**Crystals that contain gallium: volume per atom, formation energy, density and effective electron mass**

We consider here 7 crystals that contain gallium, whose volume per atom, formation energy, density and effective electron mass were computed with PBE in SIESTA 5.4.2 and are listed in the table that follows.

\begin{tabular}{lrrrr}
\hline
crystal & volume per atom (Å³) & formation energy (eV/atom) & density (g/cm³) & electron mass (mₑ) \\
\hline
AlGa2As3N6 (Cm) & 14.11 & -0.191 & 4.66 & 0.42 \\
Al2GaSb2As (Imm2) & 28.27 & -0.247 & 4.33 & 0.05 \\
AlGaInP3 (P3m1) & 23.04 & -0.392 & 3.66 & 0.12 \\
GaInO3 (R3c) & 11.67 & -1.654 & 6.62 & 0.15 \\
Ga2O3 (C2/m) & 11.09 & -1.815 & 5.61 & 0.22 \\
ScGa2InO6 (P3m1) & 12.05 & -2.206 & 5.45 & 0.23 \\
ScAl2GaSiO8 (Cm) & 10.25 & -2.682 & 4.05 & 0.44 \\
\hline
\end{tabular}

The volume per atom ranges from 10.25 Å³ for ScAl2GaSiO8 to 28.27 Å³ for Al2GaSb2As. A higher formation energy tends to accompany a larger volume per atom in this table. Compare AlGa2As3N6 with Al2GaSb2As. With -0.191 eV/atom against -0.247 eV/atom, AlGa2As3N6 has a higher formation energy, yet its volume per atom of 14.11 Å³ is smaller than the 28.27 Å³ of Al2GaSb2As. Those crystals that contain oxygen, 4 in number, average 11.27 Å³ in volume per atom, whereas the rest average 21.81 Å³.